The calculations cover 6 crystals of space group R-3m that contain carbon. They were run with PBEsol in VASP. The table collects the resulting volume per atom and density.

| crystal | volume per atom (Å³) | density (g/cm³) |
|---|---|---|
| Hf2InC | 17.164 | 11.70 |
| Hf2GaC | 15.807 | 11.52 |
| Hf2AlC | 16.250 | 10.12 |
| Ta8NiC4S8 | 14.680 | 9.75 |
| Hf2Ti2CrC5 | 10.439 | 8.98 |
| Ti3TaC4 | 10.198 | 7.58 |

- The density is highest for Hf2InC (11.70 g/cm³). It is lowest for Ti3TaC4 (7.58 g/cm³).
- The volume per atom and the density tend to go together. A larger volume per atom mostly comes with a higher density.
- Compare Hf2AlC with Hf2GaC. The volume per atom of Hf2AlC is larger, 16.250 Å³ against 15.807 Å³. But the density of Hf2AlC is lower, 10.12 g/cm³ against 11.52 g/cm³.
- One rule links the quantities. Density equals mean atomic mass over volume per atom. In u and Å³, a factor of 1.6605 converts the result to g/cm³.
- In Hf2AlC 10.12 g/cm³, Hf2GaC 11.52 g/cm³, Hf2InC 11.70 g/cm³, one element moves down its group. At each step the density increases.